Mean nearest-neighbour distance and formation energy in a set of crystals that contain aluminium

The table below lists the mean nearest-neighbour distance and formation energy of 7 crystals that contain aluminium, and every value in it was calculated with LDA in VASP.

| crystal | structure | mean nearest-neighbour distance (Å) | formation energy (eV/atom) |
|---|---|---|---|
| KYAl8 | C2/m | 2.70 | -0.112 |
| Zn2AlInO5 | P6_3/mmc | 1.93 | -2.255 |
| GdScAlN3 | Imm2 | 2.14 | -1.724 |
| Al3Cu3Ir2 | P-6m2 | 2.42 | -0.332 |
| V2AlRe | Heusler | 2.59 | -0.202 |
| Al2SnPbO6 | P4/mmm | 1.98 | -2.273 |
| VAlRe2 | F-43m | 2.62 | -0.120 |

As a rule of thumb for this table, a higher formation energy mostly comes with a larger mean nearest-neighbour distance, even if not every pair of crystals follows it. An exception can be found in Zn2AlInO5 and Al2SnPbO6. With -2.255 eV/atom, Zn2AlInO5 has a higher formation energy than Al2SnPbO6 with -2.273 eV/atom, yet its mean nearest-neighbour distance (1.93 Å) is smaller than the mean nearest-neighbour distance of Al2SnPbO6 (1.98 Å). Reading down the column, we find that the mean nearest-neighbour distance is largest for KYAl8, at 2.70 Å, and smallest for Zn2AlInO5, at 1.93 Å.